# Crystals that contain oxygen: computed density, formation energy and band gap

Using VASP 6.6.1 at the r2SCAN+rVV10 level, we obtain the density, formation energy and band gap of 14 crystals that contain oxygen, listed in the table.

| crystal | density (g/cm³) | formation energy (eV/atom) | band gap (eV) |
|---|---|---|---|
| Cd2CuSn3O6 (P4mm) | 6.36 | −1.06 | 0.00 |
| Ti3PO2 (P-3m1) | 4.99 | −2.02 | 0.00 |
| CuO (Cmce) | 6.66 | −0.65 | 0.00 |
| ZnCdCuO3 (P4mm) | 6.37 | −0.87 | 0.00 |
| RuBiO3 (cubic perovskite) | 9.69 | −0.91 | 0.00 |
| CuSnO2 (P4mm) | 5.63 | −0.97 | 0.00 |
| W2MoO6 (P3m1) | 9.14 | −2.09 | 0.38 |
| GeSnO2 (Imma) | 5.99 | −1.31 | 0.45 |
| WGeO4 (Pnna) | 6.86 | −1.96 | 1.45 |
| NbPb2BiO6 (Pmm2) | 8.14 | −1.86 | 1.57 |
| WO3 (P-42_1m) | 6.93 | −2.28 | 1.58 |
| ZrGeO3 (I4/m) | 4.58 | −2.55 | 2.11 |
| SrO (rock salt) | 5.03 | −3.07 | 3.70 |
| B2O3 (R-3c) | 2.41 | −2.56 | 5.38 |

For the 4 crystals that contain copper, the mean band gap is 0.00 eV, compared with 1.66 eV for the rest. The table shows a tendency for the formation energy to decrease as the band gap increases. A case that does not fit is the comparison of GeSnO2 (band gap 0.45 eV, formation energy −1.31 eV/atom) with Ti3PO2 (band gap 0.00 eV, formation energy −2.02 eV/atom), where the larger band gap is accompanied by a higher formation energy.